### Minimum direct gap and effective hole mass computed for a set of crystals of four elements

The minimum direct gap and effective hole mass given here for 6 crystals of four elements are results of PBE+D3 calculations run in GPAW 26.7.0. Before these calculations, the structures were relaxed with r2SCAN+D3(BJ).

```
crystal           minimum direct gap (eV)  hole mass (mₑ)
Ga6Te2Se3S (Cm)                     0.834             0.3
Al6Te2Se3S (Cm)                     1.278             0.5
Al8Te3Se3S2 (Pm)                    0.959             0.3
GaInSeS (R3m)                       0.878             0.3
Ga8Te3Se3S2 (Pm)                    0.703             0.3
In6Te2Se3S (Cm)                     0.456             0.2
```

The largest minimum direct gap in the table belongs to Al6Te2Se3S, at 1.278 eV, and the smallest to In6Te2Se3S, at 0.456 eV. The effective hole mass and the minimum direct gap tend to rise together across the table. Along the series Al6Te2Se3S 1.278 eV, Ga6Te2Se3S 0.834 eV, In6Te2Se3S 0.456 eV, each step down the group lowers the minimum direct gap.